Computed Young's modulus, mean nearest-neighbour distance and Poisson's ratio for a set of crystals that contain aluminium

With SevenNet, the Young's modulus, mean nearest-neighbour distance and Poisson's ratio were computed at the SevenNet-l3i5 level for 13 crystals that contain aluminium, which are collected in the following table.

| crystal | structure | Young's modulus (GPa) | mean nearest-neighbour distance (Å) | Poisson's ratio |
|---|---|---|---|---|
| Sc2AlN3 | I4/mmm | 338.4 | 2.093 | 0.2372 |
| GaAl3N4 | P-43m | 269.6 | 1.912 | 0.2627 |
| Al2CoIr | P4/mmm | 226.0 | 2.504 | 0.3253 |
| Y2AlGaO6 | P-6m2 | 188.0 | 1.980 | 0.3117 |
| Y2ScAlO6 | P-6m2 | 183.2 | 2.030 | 0.3106 |
| YScAl2O6 | P2_1/c | 161.6 | 1.849 | 0.2992 |
| MnAl5Co2NiPt | Pm | 147.1 | 2.487 | 0.3644 |
| Al5Ni2Cu2Pt | P3m1 | 101.5 | 2.432 | 0.3744 |
| Al2GaIn5P8 | Fmm2 | 94.8 | 2.456 | 0.2515 |
| Zr3Al3PdRh2 | P-62m | 66.3 | 2.707 | 0.4193 |
| VAl2Ge | P4/mmm | 62.2 | 2.754 | 0.4099 |
| AlGa2In2Sb5 | Imm2 | 40.7 | 2.727 | 0.3001 |
| Sr4Li4AlSn3 | P3m1 | 35.6 | 3.107 | 0.2752 |

The Young's modulus ranges from 35.6 GPa for Sr4Li4AlSn3 to 338.4 GPa for Sc2AlN3. For most crystals in the table, a higher Young's modulus is accompanied by a smaller mean nearest-neighbour distance. An exception to this tendency is Sc2AlN3: its Young's modulus is higher than that of YScAl2O6 (338.4 GPa against 161.6 GPa), yet its mean nearest-neighbour distance is larger (2.093 Å against 1.849 Å).